For 14 films that contain platinum, the maximum atomic spin moment, work function and density of states near the Fermi level were obtained from PBE calculations carried out in SIESTA 5.4.2, and the results are compiled below. Structural relaxation was performed separately, using PBEsol, before the properties were computed.

| crystal | crystal structure | film | max. spin moment of an atom (μB) | work function (eV) | DOS within 0.2 eV of the Fermi level (states/eV per atom) |
|---|---|---|---|---|---|
| Ni2Pt(10-11) | P-3m1 | 4.3 Å | 0.857 | 4.8 | 1.72 |
| Ni6Pt(100) | C2/m | 15.0 Å | 0.747 | 4.2 | 1.63 |
| CoNiPt(100) | P4/nmm | 5.3 Å | 1.907 | 5.0 | 1.40 |
| Co2Ni2Pt(11-20) | R3m | 3.9 Å | 1.986 | 4.3 | 1.37 |
| CoNiPdPt(110) | P4mm | 7.5 Å | 2.068 | 4.7 | 1.32 |
| CoPt(11-20) | WC type | 8.0 Å | 2.068 | 4.7 | 1.30 |
| AlCo2Pt(110) | Pmmm | 6.4 Å | 1.484 | 4.7 | 1.24 |
| MnCoNiPt(110) | Pmm2 | 4.3 Å | 3.737 | 4.8 | 1.21 |
| FeNi2Pd2Pt(100) | C2 | 4.3 Å | 3.161 | 5.0 | 1.12 |
| Fe2CoPt(110) | Pmmm | 8.5 Å | 3.042 | 4.7 | 0.85 |
| FePt2Mo(110) | P4/mmm | 3.8 Å | 3.094 | 4.5 | 0.85 |
| Fe2NiPt(110) | Pmmm | 6.3 Å | 2.926 | 4.9 | 0.81 |
| MnPt6Mo(111) | – | 9 Å, Mo at the surface | 3.877 | 5.3 | 0.76 |
| Fe3Pt3Ge2(111) | – | 8 Å, Pt at the surface | 2.299 | 4.9 | 0.64 |

- In most cases, the density of states near the Fermi level is lower where the maximum atomic spin moment is larger.
- One counterexample is found in MnCoNiPt(110), whose maximum atomic spin moment is larger than that of Fe3Pt3Ge2(111) (3.737 μB against 2.299 μB) while its density of states near the Fermi level is higher (1.21 states/eV per atom against 0.64 states/eV per atom).
- Among the crystals listed, MnPt6Mo(111) exhibits the largest maximum atomic spin moment, at 3.877 μB, while Ni6Pt(100) exhibits the smallest, at 0.747 μB.